Using GPAW 26.7.0 at the PBE level, we calculated the gap between filled and empty levels, maximum shift of a host atom and maximum atomic spin moment of 10 fluorine interstitials. The results are tabulated below.

```
crystal    crystal structure                            defect  gap between filled and empty levels (eV)  max. shift of a host atom (Å)  max. spin moment of an atom (μB)
KInS2                   R-3m  F interstitial, cell of 29 atoms                                      0.00                          0.355                              0.06
AlGaCu2S4              P-3m1  F interstitial, cell of 33 atoms                                      0.00                          0.181                              0.18
K2TiF6                 P-3m1  F interstitial, cell of 28 atoms                                      0.86                          0.680                              0.29
CdF2                fluorite  F interstitial, cell of 25 atoms                                      0.00                          0.100                              0.33
SiGeO4                C222_1  F interstitial, cell of 25 atoms                                      0.41                          0.481                              0.34
GeSnO4                  Cmmm  F interstitial, cell of 25 atoms                                      1.03                          0.917                              0.43
GeC3                   P-4m2  F interstitial, cell of 33 atoms                                      0.02                          1.757                              0.19
Ge3N4                  I-43d  F interstitial, cell of 29 atoms                                      0.00                          0.255                              0.05
Ba2ZrSnO6             P4/mmm  F interstitial, cell of 31 atoms                                      1.27                          1.701                              0.33
AlInO3              P6_3/mmc  F interstitial, cell of 31 atoms                                      0.00                          1.397                              0.18
```

Sorting the table by maximum atomic spin moment shows the gap between filled and empty levels generally increasing as well, with some exceptions. The F interstitial in CdF2 and the F interstitial in GeC3 go against this tendency. The F interstitial in CdF2 has the larger maximum atomic spin moment (0.33 μB against 0.19 μB), yet its gap between filled and empty levels is smaller (0.00 eV against 0.02 eV). The 4 crystals that contain oxygen have a mean gap between filled and empty levels of 0.68 eV, compared with 0.15 eV for the rest.